For 6 point defects in crystals that contain tin, the distance to the site's neighbours, maximum gap near the Fermi level, substitution energy and change in volume per atom were computed at the r2SCAN+rVV10 level in VASP and are listed here.

| crystal | crystal structure | defect | mean distance to neighbours (Å) | max. gap near the Fermi level (eV) | substitution energy (eV) | change in volume (%) |
|---|---|---|---|---|---|---|
| HfSnS4 | P-3m1 | Al-doped, cell of 24 atoms | 2.4518 | 1.14 | 3.65 | -2.875 |
| SnSe2 | CdI2 type | Si-doped, cell of 27 atoms | 2.5186 | 0.80 | 2.59 | -1.769 |
| SnS2 | CdI2 type | Ni-doped, cell of 27 atoms | 2.3257 | 0.97 | 1.21 | -2.117 |
| Si3Ge4Sn | P-43m | Sb-doped, cell of 32 atoms | 2.6178 | 0.43 | 0.70 | -0.130 |
| SnSb2Te4 | R-3m | Bi-doped, cell of 28 atoms | 3.1565 | 0.25 | 0.67 | 0.355 |
| Ge3SnSe3S | Pm | Bi-doped, cell of 32 atoms | 2.7848 | 0.74 | 0.60 | 0.902 |

The largest maximum gap near the Fermi level in the table was found for Al-doped HfSnS4, at 1.14 eV. The smallest maximum gap near the Fermi level was that of Bi-doped SnSb2Te4, at 0.25 eV. Crystals with a larger maximum gap near the Fermi level mostly had a smaller distance to the site's neighbours, though not in every case.

Al-doped HfSnS4 and Ni-doped SnS2 went against the tendency. The maximum gap near the Fermi level was larger for Al-doped HfSnS4 (1.14 eV) than for Ni-doped SnS2 (0.97 eV), while the distance to the site's neighbours of Al-doped HfSnS4 (2.4518 Å) was larger than that of Ni-doped SnS2 (2.3257 Å). The mean maximum gap near the Fermi level was 0.95 eV among the 3 crystals that contain sulfur and 0.49 eV among the rest. The defects were neutral, and their energies are for atoms exchanged with the pure elements.